The table below lists the volume per atom, elastic constant C11 and transverse speed of sound of 9 crystals that contain zirconium. All values were calculated with LDA in CP2K 2026.2.

| crystal | volume per atom (Å³) | C11 (GPa) | transverse speed of sound (km/s) |
|---|---|---|---|
| Zr4CN3 (Pm-3m) | 11.8 | 608.6 | 4.935 |
| ZrN (rock salt) | 11.6 | 629.1 | 4.781 |
| ZrSiS (P4/nmm) | 16.2 | 288.0 | 4.492 |
| ZrTiCo2As2 (P-4m2) | 14.7 | 315.2 | 3.565 |
| ZrGeO4 (I-4m2) | 12.1 | 326.9 | 3.317 |
| ZrTiCo2Sb2 (P-4m2) | 17.0 | 271.5 | 3.202 |
| ZrSiO4 (F-43m) | 22.9 | 128.4 | 2.975 |
| ZrNi3 (Cu3Au type) | 12.2 | 304.8 | 2.921 |
| ZrSiTe (P4/nmm) | 20.5 | 206.8 | 2.748 |

In most pairs of crystals, the one with the higher elastic constant C11 has the smaller volume per atom. Compare ZrTiCo2As2 with ZrNi3: although ZrTiCo2As2 has the higher elastic constant C11, 315.2 GPa as opposed to 304.8 GPa, its volume per atom (14.7 Å³) is larger than that of ZrNi3 (12.2 Å³). The elastic constant C11 spans from 128.4 GPa for ZrSiO4 to 629.1 GPa for ZrN. Averaged over the 3 crystals that contain silicon, the elastic constant C11 is 207.7 GPa, and over the remaining ones it is 409.4 GPa.